**Calculated Drude plasma energy and mean nearest-neighbour distance of crystals that contain molybdenum**

We report here the Drude plasma energy and mean nearest-neighbour distance of 10 crystals that contain molybdenum, as calculated at the PBEsol level in VASP.

```
crystal	structure	Drude plasma energy (eV)	mean nearest-neighbour distance (Å)
TaMo	CsCl type	8.2	2.77
NbWMo2	P4/mmm	7.8	2.74
NbMo3	Immm	7.7	2.72
NbWMo2	Imm2	7.5	2.73
NiMo2	P-3m1	6.8	2.63
TiNbMo2	P2/m	6.7	2.70
Ta2Mo2CN	I-4m2	4.3	2.09
TaWMoAs3	P3m1	4.3	2.55
TiMoGe	P3m1	3.3	2.60
WMoSi4	Cmmm	2.6	2.59
```

The mean nearest-neighbour distance and the Drude plasma energy broadly increase together across the table. This tendency is not without exceptions. WMoSi4 has a larger mean nearest-neighbour distance than Ta2Mo2CN (2.59 Å against 2.09 Å), yet its Drude plasma energy is lower (2.6 eV against 4.3 eV).